## Crystals that contain calcium: volume per atom, density and band gap

The table below lists the volume per atom, density and band gap of 14 crystals that contain calcium, as calculated with r2SCAN in the unnamed plane-wave code. Unlike the other columns, the mean atomic mass is not calculated but obtained from the formula of each crystal.

| crystal | structure | mean atomic mass (u) | volume per atom (Å³) | density (g/cm³) | band gap (eV) |
|---|---|---|---|---|---|
| CaCl2 | Pnnm | 37.0 | 28.1 | 2.19 | 6.0 |
| CaB6 | Pm-3m | 15.0 | 10.1 | 2.46 | 0.1 |
| Ca2C | antifluorite | 30.7 | 20.4 | 2.50 | 0.4 |
| CaS | rock salt | 36.1 | 23.1 | 2.59 | 2.8 |
| CaO | zinc blende | 28.0 | 17.7 | 2.63 | 3.8 |
| CaSe | P6_3/mmc | 59.5 | 31.9 | 3.10 | 2.9 |
| CaO | NiAs type | 28.0 | 13.9 | 3.36 | 4.4 |
| CaTi2 | P6_3/mmc | 45.3 | 22.2 | 3.38 | 0.0 |
| CaSe | NiAs type | 59.5 | 26.5 | 3.73 | 2.7 |
| CaO | P4mm | 28.0 | 12.2 | 3.81 | 3.3 |
| Ca2TeSe | P4/mmm | 71.7 | 29.4 | 4.04 | 2.1 |
| CaSe | CsCl type | 59.5 | 24.0 | 4.12 | 1.2 |
| Ba2CaTeO6 | Fm-3m | 53.8 | 14.9 | 6.01 | 4.2 |
| CaPb3S4 | Pm-3m | 98.7 | 26.0 | 6.31 | 0.7 |

No clear tendency links the mean atomic mass with the band gap in this set of crystals. Grouping the table, we obtain a mean band gap of 3.9 eV for the 4 crystals that contain oxygen and of 1.9 eV for all others. The largest band gap in the table belongs to CaCl2 (6.0 eV), the smallest to CaTi2 (0.0 eV).